The table lists the volume per atom, density of states near the Fermi level and density of 7 crystals of space group Pm, calculated with AM05 in SIESTA. The mean atomic mass is not a result of the calculations. It follows directly from the chemical formula.

| crystal | volume per atom (Å³) | DOS within 0.2 eV of the Fermi level (states/eV per atom) | mean atomic mass (u) | density (g/cm³) |
|---|---|---|---|---|
| CoNi3SiGe3 | 12.674 | 0.30 | 60.1 | 7.9 |
| Ni2Pt2Si3Ge | 13.657 | 0.25 | 83.1 | 10.1 |
| Ta3NiSi4 | 14.267 | 0.44 | 89.2 | 10.4 |
| Al2Ni4BiSb | 14.692 | 0.48 | 77.4 | 8.8 |
| ZrTiW2Si4 | 14.808 | 0.64 | 77.4 | 8.7 |
| Pd3PtSi2Ge2 | 15.355 | 0.29 | 89.5 | 9.7 |
| ZrHfW2Si4 | 15.359 | 0.62 | 93.7 | 10.1 |

The mean atomic mass mostly follows the density: crystals with a higher density generally show a higher mean atomic mass. Compare Ni2Pt2Si3Ge with Pd3PtSi2Ge2: the density is higher for Ni2Pt2Si3Ge (10.1 g/cm³) than for Pd3PtSi2Ge2 (9.7 g/cm³), while the mean atomic mass of Ni2Pt2Si3Ge (83.1 u) is lower than that of Pd3PtSi2Ge2 (89.5 u). This is an exception to the tendency.

With a volume per atom of 15.355 Å³, the atoms of Pd3PtSi2Ge2 are spread more widely than those of Ni2Pt2Si3Ge at 13.657 Å³. This is why Pd3PtSi2Ge2 is the less dense of the two even though its atoms are heavier. The density ranges from 7.9 g/cm³ for CoNi3SiGe3 to 10.4 g/cm³ for Ta3NiSi4.

Some of these crystals exist only on paper, and calculations like these do not show which of them can be made.